## Computed effective electron mass and band gap of selected crystals of space group I4/mmm that contain oxygen

Calculations with r2SCAN in VASP provide the effective electron mass and band gap of the 8 crystals of space group I4/mmm that contain oxygen compiled below. The calculations used structures previously relaxed with PBEsol. The mean atomic mass follows from the formula alone and was not calculated.

```
crystal	electron mass (mₑ)	mean atomic mass (u)	band gap (eV)
SiO2	0.61	20.03	6.027
Li3PO4	1.04	14.47	3.204
Na2La2Ti3O10	0.63	36.91	2.544
Li3SbO4	0.62	25.82	2.456
Li3AsO4	0.98	19.97	1.931
K2Na2Cl2O	0.47	30.15	1.558
KNa5Au2O2	0.30	58.00	1.203
K5NaAu2O2	0.38	64.44	0.900
```

Crystals with a larger band gap tend to have a lower mean atomic mass. Na2La2Ti3O10 and Li3AsO4 run counter to this trend. The band gap is 2.544 eV for Na2La2Ti3O10 and 1.931 eV for Li3AsO4, whereas the mean atomic mass is 36.91 u and 19.97 u, so that the mean atomic mass of Na2La2Ti3O10 is higher despite its larger band gap. For the 3 crystals that contain potassium, the band gap averages 1.220 eV. The other crystals average 3.232 eV. The smallest band gap in the table is that of K5NaAu2O2 (0.900 eV), and the largest band gap is that of SiO2 (6.027 eV). These calculations do not settle whether all the crystals considered can be made, and several exist only on paper.